**Values of mean nearest-neighbour distance and Fermi velocity in a set of crystals that contain phosphorus**

For 8 crystals that contain phosphorus, the mean nearest-neighbour distance and Fermi velocity were calculated with LDA using GPAW 26.7.0, and the results are collected below. Unlike the calculated columns, the mean atomic mass comes from the formula.

```
crystal          mean nearest-neighbour distance (Å)  mean atomic mass (u)  mean Fermi velocity (×10⁵ m/s)
AlP (rock salt)                                2.504                 28.98                           6.705
VP (NiAs type)                                 2.356                 40.96                           2.609
CoNiP2 (P4/mmm)                                2.401                 44.89                           3.962
GaP (NiAs type)                                2.547                 50.35                           7.805
GaSbP2 (P-4m2)                                 2.437                 63.36                           5.571
MoP (WC type)                                  2.425                 63.46                           6.339
Al2BiP (R-3m)                                  2.627                 73.48                           9.908
YGaSbP (Pmm2)                                  2.520                 77.84                           3.922
```

Crystals with a higher Fermi velocity tend to have a larger mean nearest-neighbour distance as well. Compared with YGaSbP, MoP has a higher Fermi velocity (6.339 ×10⁵ m/s versus 3.922 ×10⁵ m/s) and yet a smaller mean nearest-neighbour distance (2.425 Å versus 2.520 Å). VP sits at the bottom of the mean nearest-neighbour distance range with 2.356 Å, and Al2BiP at the top with 2.627 Å.